For 8 sulfur-doped crystals we compute the maximum atomic spin moment and gap between filled and empty levels with PBE, using CP2K 2026.2, and collect the results in the table below. We take the crystal structures from relaxations carried out beforehand with PBEsol.

| crystal | crystal structure | defect | max. spin moment of an atom (μB) | gap between filled and empty levels (eV) |
|---|---|---|---|---|
| Si2N2O | Cmc2_1 | S-doped, cell of 30 atoms | 0.7 | 1.329 |
| Mg3VN3 | Cmcm | S-doped, cell of 28 atoms | 0.9 | 0.000 |
| NaF | rock salt | S-doped, cell of 32 atoms | 0.9 | 0.000 |
| Na2HCl | R-3m | S-doped, −0.8% biaxial strain in the (0001) plane, cell of 28 atoms | 0.8 | 0.000 |
| Cs5RbCl6 | P-3m1 | S-doped, cell of 36 atoms | 1.0 | 0.000 |
| CsI3 | Pnma | S-doped, cell of 32 atoms | 0.3 | 0.387 |
| LiCl | Immm | S-doped, +1.6% biaxial strain in the (110) plane, cell of 32 atoms | 0.9 | 0.304 |
| LiI | wurtzite | S-doped, cell of 36 atoms | 0.8 | 0.230 |

Among these crystals, S-doped Cs5RbCl6 has the largest maximum atomic spin moment, 1.0 μB, and S-doped CsI3 the smallest, 0.3 μB. The table shows a general tendency for the gap between filled and empty levels to drop as the maximum atomic spin moment grows. Compare S-doped LiCl with S-doped Na2HCl. The maximum atomic spin moment of S-doped LiCl is larger (0.9 μB against 0.8 μB), while its gap between filled and empty levels is larger (0.304 eV against 0.000 eV).